For this entry we calculated the c-axis product of resistivity and mean free path and basal-plane phonon-limited resistivity at 300 K of 11 crystals of space group P4/mmm, using r2SCAN as implemented in the unnamed code.

| crystal | c-axis product of resistivity and mean free path (×10⁻¹⁶ Ω m²) | basal-plane phonon-limited resistivity at 300 K (μΩ cm) |
|---|---|---|
| Al3NiCu2 | 12.9 | 6.8 |
| Nb3In | 21.3 | 25.0 |
| TiAl2Pt | 17.5 | 24.1 |
| In2Ag | 12.9 | 10.4 |
| NbMoSi4 | 55.8 | 14.1 |
| SrAgO2 | 789.5 | 9.9 |
| Ti2NiMo | 15.2 | 27.0 |
| TaAlCo2 | 9.1 | 18.5 |
| Al3Cu2Ru | 23.2 | 6.1 |
| AlRh2W | 15.0 | 9.2 |
| TaCo2Cu | 38.3 | 9.9 |

Knowing the basal-plane phonon-limited resistivity at 300 K of a crystal here does not tell you much about its c-axis product of resistivity and mean free path.